Crystals that contain selenium: calculated band gaps

Listed below are 10 crystals that contain selenium together with their band gaps, as calculated with mBJ in VASP 6.6.1. All structures were first relaxed with PBE+D3(BJ) and then used as they were. It should be kept in mind that the mean atomic mass follows from the formula alone and is not a computed result.

| crystal | structure | mean atomic mass (u) | band gap (eV) |
|---|---|---|---|
| Al2SeS | P6_3mc | 41 | 1.977 |
| Sb2SeSI2 | Pmn2_1 | 101 | 1.851 |
| Sn3Se2S4 | Cm | 71 | 1.592 |
| Mo4SeS7 | Pm | 57 | 0.963 |
| WMoSe4 | P-6m2 | 99 | 0.931 |
| WMoSe2S2 | Cm | 84 | 0.929 |
| InBi2SbSe6 | Cm | 113 | 0.903 |
| WMo3Te2Se6 | Pm | 100 | 0.827 |
| ZrHf3Se8 | P2/m | 105 | 0.751 |
| InBi2SbTe3Se3 | Cm | 127 | 0.442 |

The band gap is largest for Al2SeS (1.977 eV) and smallest for InBi2SbTe3Se3 (0.442 eV). There is a general tendency for the mean atomic mass to be lower where the band gap is larger. One exception is Sb2SeSI2: its band gap of 1.851 eV is larger than that of WMoSe2S2 (0.929 eV), but its mean atomic mass, 101 u, is higher than the 84 u of WMoSe2S2. A useful split is between the 5 crystals that contain sulfur and the others. The mean band gap is 1.462 eV for the former and 0.771 eV for the latter.